Density of states near the Fermi level and Fermi velocity computed for a set of crystals that contain nickel

For 13 crystals that contain nickel, the density of states near the Fermi level and Fermi velocity were calculated with r2SCAN using Quantum ESPRESSO, and the results are given below. Before these calculations, the structures had been relaxed with PBE.

| crystal | structure | DOS within 0.2 eV of the Fermi level (states/eV per atom) | mean Fermi velocity (×10⁵ m/s) |
|---|---|---|---|
| NiSi2 | I4/mmm | 0.51 | 6.7 |
| NiPtRu2 | P2/m | 1.46 | 3.1 |
| MnZnNi2 | Pmmm | 0.35 | 6.0 |
| ZnFeNi2 | Pmmm | 0.54 | 4.7 |
| MnFeNi2 | Pmmm | 0.55 | 4.6 |
| Zn2NiPd | P4/mmm | 0.40 | 6.2 |
| NiSi | NiAs type | 0.42 | 7.3 |
| NiPtSi | half-Heusler | 0.59 | 6.9 |
| MnFeNi2 | P4/mmm | 0.54 | 4.8 |
| CoNiSi2 | P4/mmm | 0.52 | 4.2 |
| TaAlCoNi | P4mm | 0.64 | 3.7 |
| TiZnNi2 | Pmmm | 0.73 | 3.5 |
| FeCoNiPt | Pmmm | 0.59 | 3.9 |

The calculated density of states near the Fermi level was highest for NiPtRu2 (1.46 states/eV per atom) and lowest for MnZnNi2 (0.35 states/eV per atom). As a tendency, the Fermi velocity was lower for crystals with a higher density of states near the Fermi level. NiPtSi and CoNiSi2 did not follow this tendency. NiPtSi had the higher density of states near the Fermi level of the two (0.59 states/eV per atom against 0.52 states/eV per atom), but its Fermi velocity of 6.9 ×10⁵ m/s was higher than the 4.2 ×10⁵ m/s of CoNiSi2.